## Crystals of space group P4/mmm that contain palladium: elastic constant C11 and bulk modulus from calculation

Using the unnamed code, the elastic constant C11 and bulk modulus of the 16 crystals of space group P4/mmm that contain palladium collected in this table were computed with PBEsol.

| crystal | C11 (GPa) | bulk modulus (GPa) |
|---|---|---|
| PdRu | 432.19 | 272.1 |
| PdRuSi2 | 322.44 | 217.8 |
| ZnNiPd2 | 308.15 | 184.6 |
| Mn4Co3Pd | 299.14 | 198.3 |
| PdMoSi2 | 260.86 | 198.8 |
| AuPd | 257.12 | 190.2 |
| NiPd2Sn | 250.03 | 180.7 |
| ZnPd | 246.82 | 167.6 |
| AgPd | 240.22 | 157.9 |
| InAuPd2 | 226.50 | 167.1 |
| CuPd2Sn | 214.00 | 166.1 |
| InAu2Pd | 181.82 | 155.7 |
| Zn2CuPd | 152.95 | 149.8 |
| In4CoPd | 140.50 | 96.5 |
| NiPdSn4 | 129.06 | 93.3 |
| In4CuPd | 121.32 | 80.0 |

There is a general tendency for the elastic constant C11 to be higher where the bulk modulus is higher. This does not hold for PdMoSi2 compared with ZnNiPd2. With a higher bulk modulus, 198.8 GPa versus 184.6 GPa, PdMoSi2 nonetheless has a lower elastic constant C11, 260.86 GPa versus 308.15 GPa.